The table below gives the work function and density of states near the Fermi level of 9 films that contain tungsten. All values were calculated with PBE in VASP 6.6.1.

```
crystal,crystal structure,film,work function (eV),DOS within 0.2 eV of the Fermi level (states/eV per atom)
Ta2W(110),P4/mmm,6.9 Å,4.741,1.17
AlRuW(11-20),P3m1,4.2 Å,3.957,0.99
TaW(010),Imma,6.8 Å,4.737,0.97
W2Mo(100),C2/m,19.1 Å,4.015,0.75
WMoSi2Ge2(100),Cmmm,4.7 Å,4.625,0.72
TaWMo(11-20),P3m1,11.3 Å,4.617,0.66
WMo2N3(101),–,"8 Å, W at the surface",4.977,0.62
Nb2WCN2(11-20),P3m1,7.4 Å,4.207,0.56
TaW2N3(10-10),P-62c,4.3 Å,4.024,0.52
```

The work function ranges from 3.957 eV for AlRuW(11-20) to 4.977 eV for WMo2N3(101). In this table, the density of states near the Fermi level and the work function show no clear relation.